Below are 10 films that contain oxygen with their surface energy, electron affinity and ionisation energy. All values were calculated in GPAW 26.7.0 at the r2SCAN level.

```json
[
  {"crystal": "ZrO2(010)", "crystal structure": "P2_1/c", "film": "7.8 Å", "surface energy (J/m²)": 2.5, "electron affinity (eV)": 1.272, "ionisation energy (eV)": 3.806},
  {"crystal": "Na3In2CoO6(010)", "crystal structure": "C2/m", "film": "14.1 Å", "surface energy (J/m²)": 1.5, "electron affinity (eV)": 2.917, "ionisation energy (eV)": 4.037},
  {"crystal": "Cu2O(111)", "crystal structure": "Pn-3m", "film": "12.1 Å", "surface energy (J/m²)": 1.0, "electron affinity (eV)": 4.111, "ionisation energy (eV)": 4.773},
  {"crystal": "Sr2MgWO6(100)", "crystal structure": "I4/m", "film": "5.6 Å", "surface energy (J/m²)": 1.2, "electron affinity (eV)": 1.931, "ionisation energy (eV)": 4.996},
  {"crystal": "CdO(110)", "crystal structure": "zinc blende", "film": "5.4 Å", "surface energy (J/m²)": 0.9, "electron affinity (eV)": 4.644, "ionisation energy (eV)": 5.645},
  {"crystal": "ZrHfO4(010)", "crystal structure": "Pmmn", "film": "7.1 Å", "surface energy (J/m²)": 1.2, "electron affinity (eV)": 2.086, "ionisation energy (eV)": 6.131},
  {"crystal": "TiO2(10-11)", "crystal structure": "P3_121", "film": "3.9 Å", "surface energy (J/m²)": 0.6, "electron affinity (eV)": 4.690, "ionisation energy (eV)": 7.798},
  {"crystal": "SnO2(100)", "crystal structure": "Pbcn", "film": "4.7 Å", "surface energy (J/m²)": 1.8, "electron affinity (eV)": 6.361, "ionisation energy (eV)": 8.238},
  {"crystal": "TaAlO4(110)", "crystal structure": "I4_1md", "film": "4.6 Å", "surface energy (J/m²)": 1.2, "electron affinity (eV)": 3.883, "ionisation energy (eV)": 8.325},
  {"crystal": "GeO2(110)", "crystal structure": "I-42d", "film": "5.4 Å", "surface energy (J/m²)": 1.6, "electron affinity (eV)": 5.361, "ionisation energy (eV)": 8.355}
]
```

Most crystals with a higher ionisation energy have a larger electron affinity too, but the trend is not strict. Compare ZrHfO4(010) with Cu2O(111): ZrHfO4(010) has the higher ionisation energy (6.131 eV against 4.773 eV) but the smaller electron affinity (2.086 eV against 4.111 eV). For SnO2(100) and TaAlO4(110) the ionisation energy is almost equal (8.238 eV, 8.325 eV), while the electron affinity is 6.361 eV for the first and 3.883 eV for the second.